Listed below are 14 films with (001) faces that contain antimony together with their work function, density of states near the Fermi level and surface energy. Each value comes from a calculation with PBEsol in VASP 6.6.1.

\begin{tabular}{lrrrrr}
\hline
crystal & crystal structure & film & work function (eV) & DOS within 0.2 eV of the Fermi level (states/eV per atom) & surface energy (J/m²) \\
\hline
SbTe2I(001) & Pmma & 11.3 Å & 5.0 & 0.232 & 0.2 \\
NiSbS(001) & P2\_13 & 11.7 Å & 4.7 & 0.431 & 0.6 \\
PtSb2(001) & Pa-3 & 9.7 Å & 4.7 & 0.351 & 0.9 \\
ZnSnSb2(001) & P-4m2 & 18.8 Å & 4.6 & 0.297 & 0.2 \\
Ni3Sb4(001) & C2/m & 15.7 Å & 4.5 & 0.536 & 0.6 \\
Ni3Sn2Sb2(001) & C2/m & 15.3 Å & 4.5 & 0.510 & 0.9 \\
CoSb2(001) & P2\_1/c & 5.8 Å & 4.3 & 0.619 & 0.9 \\
YSb(001) & rock salt & 18.3 Å & 4.2 & 0.128 & 0.6 \\
FeSb2(001) & Pnnm & 4.7 Å & 4.2 & 0.744 & 1.0 \\
AuSn2Sb2(001) & C2/c & 13.0 Å & 4.2 & 0.404 & 0.5 \\
Ti3Sn2Sb2(001) & C2/m & 16.1 Å & 4.1 & 0.822 & 1.0 \\
MgSb2(001) & P2\_1/m & 8.4 Å & 3.9 & 0.401 & 0.5 \\
LaSb(001) & rock salt & 16.1 Å & 3.9 & 0.117 & 0.6 \\
Ba2BiSb2(001) & Immm & 15.0 Å & 1.5 & 0.498 & 0.7 \\
\hline
\end{tabular}

Of the crystals in the table, Ti3Sn2Sb2(001) has the highest density of states near the Fermi level, at 0.822 states/eV per atom, and LaSb(001) has the lowest, at 0.117 states/eV per atom. In most cases, a higher density of states near the Fermi level goes together with a higher surface energy.

Comparing Ni3Sb4(001) with PtSb2(001) shows an exception. The density of states near the Fermi level of Ni3Sb4(001) is higher (0.536 states/eV per atom against 0.351 states/eV per atom), while its surface energy is lower (0.6 J/m² against 0.9 J/m²). Another exception is ZnSnSb2(001) compared with LaSb(001). The density of states near the Fermi level of ZnSnSb2(001) is higher, at 0.297 states/eV per atom versus 0.117 states/eV per atom, but its surface energy (0.2 J/m²) is lower than that of LaSb(001) (0.6 J/m²).